# Table of ionisation energy, minimum direct gap and electron affinity for sheets that contain tin

Listed here are 7 sheets that contain tin with their ionisation energy, minimum direct gap and electron affinity. The values were calculated with HSEsol, using VASP 6.6.1. The geometries were taken from an earlier relaxation with PBE+D3(BJ).

```
crystal                    form  ionisation energy (eV)  minimum direct gap (eV)  electron affinity (eV)
GeSnSe4                2 layers                   6.292                     0.84                   5.608
SnSe2                  5 layers                   6.399                     1.44                   5.303
GeSn3Se8               2 layers                   6.404                     0.98                   5.549
SnSeS                  2 layers                   6.556                     1.87                   5.094
ZrSnS4             single layer                   7.193                     1.73                   6.181
SnS2               single layer                   7.387                     2.62                   5.051
SnO2      turned 180°, O over O                   9.597                     4.35                   5.734
```

Of the crystals listed, SnO2 has the largest minimum direct gap, at 4.35 eV, and GeSnSe4 the smallest, at 0.84 eV. Crystals with a larger minimum direct gap tend to have a higher ionisation energy as well, although the relation is not strict. One exception is SnSe2: its minimum direct gap of 1.44 eV is larger than the 0.98 eV of GeSn3Se8, but its ionisation energy, 6.399 eV, is lower than that of GeSn3Se8, 6.404 eV. Averaged over the 4 crystals that contain selenium, the minimum direct gap is 1.28 eV. The remaining crystals average 2.90 eV.